## Calculated surface energy, density of states near the Fermi level and work function of films that contain selenium

Calculations with PBE, performed in VASP, provide the surface energy, density of states near the Fermi level and work function of the 11 films that contain selenium gathered in the following table.

```
crystal	crystal structure	film	surface energy (J/m²)	DOS within 0.2 eV of the Fermi level (states/eV per atom)	work function (eV)
Cu2TeSe(11-20)	P-6m2	10.1 Å	0.21	0.61	5.05
Ti2SeS(100)	Imm2	10.0 Å	1.35	0.77	3.69
Ta2Se(100)	P4/nmm	8.4 Å	1.78	1.05	4.07
PdSe2(100)	Pa-3	6.2 Å	0.18	0.24	5.12
CoAuSe4(010)	P2_1/c	9.0 Å	0.30	0.64	5.07
TiSe(001)	Pnma	6.3 Å	0.77	0.97	3.99
Ni3Se4(110)	C2/m	6.9 Å	0.37	0.53	4.99
InSe(110)	rock salt	10.5 Å	0.22	0.40	4.33
CuSe2(100)	Pnnm	12.7 Å	0.36	0.52	5.03
CuSe(10-10)	NiAs type	10.1 Å	0.40	0.77	5.43
AgSnSe2(11-20)	R-3m	4.1 Å	0.27	0.64	5.06
```

A higher surface energy generally goes along with a higher density of states near the Fermi level in this set. Among the departures from this tendency is Ni3Se4(110). Its surface energy of 0.37 J/m² exceeds the 0.27 J/m² of AgSnSe2(11-20), whereas its density of states near the Fermi level (0.53 states/eV per atom) is lower than the 0.64 states/eV per atom found for AgSnSe2(11-20).